With PBEsol+SOC in Elk, the density of states near the Fermi level and Fermi velocity were calculated for 16 elemental crystals. The table collects the results. For the crystal structures, a prior relaxation with PBE was used.

| crystal | structure | DOS within 0.2 eV of the Fermi level (states/eV per atom) | mean Fermi velocity (×10⁵ m/s) |
|---|---|---|---|
| Al | fcc | 0.40 | 15.02 |
| Al | hcp | 0.43 | 14.67 |
| Na | bcc | 0.46 | 10.66 |
| Mo | bcc | 0.62 | 7.69 |
| Sb | fcc | 0.71 | 13.25 |
| Hf | hcp | 0.84 | 3.67 |
| Ti | hcp | 1.10 | 2.68 |
| Ru | fcc | 1.10 | 6.58 |
| Co | fcc | 1.19 | 3.64 |
| Ta | hcp | 1.35 | 4.49 |
| Rh | fcc | 1.38 | 5.70 |
| Ta | bcc | 1.41 | 5.74 |
| Nb | hcp | 1.42 | 4.65 |
| Nb | bcc | 1.54 | 5.53 |
| Pt | fcc | 1.65 | 3.88 |
| Ni | fcc | 1.71 | 2.78 |

Across the table, a lower density of states near the Fermi level is mostly found in crystals whose Fermi velocity is higher. Against this tendency, Nb (bcc) has a higher Fermi velocity than Ti (5.53 ×10⁵ m/s against 2.68 ×10⁵ m/s) but a higher density of states near the Fermi level (1.54 states/eV per atom against 1.10 states/eV per atom).

In the comparison of Ta (bcc) with Hf, the tendency breaks down as well. The Fermi velocity is higher for Ta (bcc) (5.74 ×10⁵ m/s) than for Hf (3.67 ×10⁵ m/s), but the density of states near the Fermi level of Ta (bcc), 1.41 states/eV per atom, is higher than the 0.84 states/eV per atom found for Hf. Of all entries, Al (fcc) has the highest Fermi velocity (15.02 ×10⁵ m/s) and Ti the lowest (2.68 ×10⁵ m/s).